Listed below are the Poisson's ratio, transverse speed of sound and elastic constant C33 of 11 crystals of two elements, as calculated with HSE06 in the unnamed code.

| crystal | Poisson's ratio | transverse speed of sound (km/s) | C33 (GPa) |
|---|---|---|---|
| VN (WC type) | 0.190 | 6.80 | 1054.6 |
| WSi2 (I4/mmm) | 0.157 | 4.65 | 594.7 |
| FeSi2 (P4/mmm) | 0.215 | 5.40 | 526.9 |
| Ti3N (P6_322) | 0.298 | 4.18 | 358.5 |
| Cu2Ir (CdI2 type) | 0.309 | 2.55 | 309.3 |
| CoGe2 (I4/mcm) | 0.311 | 2.89 | 307.6 |
| InNi3 (I4/mmm) | 0.355 | 2.36 | 188.4 |
| ZnS (R3m) | 0.301 | 2.91 | 141.7 |
| ZnSe (R3m) | 0.299 | 2.36 | 118.0 |
| ZnTe (R3m) | 0.283 | 2.08 | 93.8 |
| SnO2 (I-42d) | 0.282 | 1.52 | 22.1 |

In most cases, the crystal with the higher transverse speed of sound also has the higher elastic constant C33. ZnS and Cu2Ir go against this tendency. With a transverse speed of sound of 2.91 km/s, ZnS is above Cu2Ir (2.55 km/s), while the elastic constant C33 of ZnS, 141.7 GPa, is lower than that of Cu2Ir, 309.3 GPa. Going down the group in the series ZnS 141.7 GPa, ZnSe 118.0 GPa, ZnTe 93.8 GPa, the elastic constant C33 falls at every step.